**Crystals of space group C2/m: maximum zone-centre phonon frequency without LO shift and Young's modulus**

For 9 crystals of space group C2/m I computed the maximum zone-centre phonon frequency without LO shift and Young's modulus with EAM in LAMMPS 22 Jul 2025, and the results are collected in the table below.

```
crystal   max. phonon at Γ, no LO shift (cm⁻¹)  Young's modulus (GPa)
Fe4Ni3                                   371.7                    213
Ta3AlCo8                                 371.3                    173
Co2Ni3Cu                                 312.9                    197
FeNi6                                    306.5                    200
Co3Pd                                    282.7                    153
Cu5Pt                                    279.5                    142
Ni3Pd2                                   258.4                    122
Co3Pd2                                   244.2                    154
CuAu7                                    154.7                     36
```

On the whole, a higher Young's modulus goes along with a higher maximum zone-centre phonon frequency without LO shift in this set. This does not hold for FeNi6 and Ta3AlCo8: the Young's modulus of FeNi6 is higher (200 GPa compared with 173 GPa), but its maximum zone-centre phonon frequency without LO shift is lower, 306.5 cm⁻¹ against 371.3 cm⁻¹. The Young's modulus spans from 36 GPa for CuAu7 up to 213 GPa for Fe4Ni3. Averaged over the 4 entries that contain nickel, the Young's modulus is 183 GPa, while the remaining crystals average 132 GPa.